For 8 crystals of space group P4/mmm that contain fluorine we calculated the density, band gap and mean nearest-neighbour distance with PBEsol, using VASP. The results are collected in the table below. Mean atomic masses were computed from the chemical formulae and do not depend on the calculations.

```
crystal    mean atomic mass (u)  density (g/cm³)  band gap (eV)  mean nearest-neighbour distance (Å)
Sr2AsF                     67.3              4.4           0.00                                2.681
CdPbF4                     65.9              7.3           2.87                                2.399
BiClF2                     70.6              4.3           1.60                                2.363
MgPbF4                     51.2              6.4           3.60                                2.273
Nb4TlO5F                   61.4              7.7           0.00                                2.165
RbNaMg2F6                  27.1              3.6           6.54                                2.137
RbLiMgF4                   27.5              3.1           5.53                                2.114
YAlF6                      28.7              3.0           6.54                                1.884
```

Crystals with a higher density generally have a smaller band gap. The comparison of CdPbF4 with Sr2AsF runs counter to this trend. Although CdPbF4 has the higher density of the two (7.3 g/cm³ against 4.4 g/cm³), its band gap is larger (2.87 eV against 0.00 eV). It is well established that PBEsol tends to underestimate band gaps relative to measurement.